The table below lists the entropy at 298 K and density of states at the Fermi level of 16 elemental crystals. I calculated all values with PBEsol in Quantum ESPRESSO.

| crystal | structure | entropy at 298 K (J/(K·mol of atoms)) | DOS at the Fermi level (states/eV per atom) |
|---|---|---|---|
| Ag | fcc | 41.2 | 0.264 |
| Au | fcc | 47.7 | 0.281 |
| Au | bcc | 47.5 | 0.286 |
| Cu | fcc | 30.8 | 0.299 |
| Al | fcc | 26.8 | 0.413 |
| W | bcc | 32.9 | 0.450 |
| Mo | bcc | 28.8 | 0.580 |
| Ti | P6/mmm | 30.1 | 0.912 |
| Ir | fcc | 35.2 | 0.918 |
| Ti | hcp | 31.7 | 0.963 |
| Ru | fcc | 31.2 | 1.050 |
| Rh | fcc | 30.8 | 1.255 |
| Ta | bcc | 41.3 | 1.273 |
| Ti | fcc | 34.7 | 1.653 |
| Pt | fcc | 40.6 | 1.936 |
| Pd | fcc | 35.9 | 2.413 |

Knowing the entropy at 298 K of a crystal in this table does not help much in guessing its density of states at the Fermi level. The entropy at 298 K barely separates Ag (41.2 J/(K·mol of atoms)) from Ta (41.3 J/(K·mol of atoms)). The density of states at the Fermi level does, at 0.264 states/eV per atom against 1.273 states/eV per atom.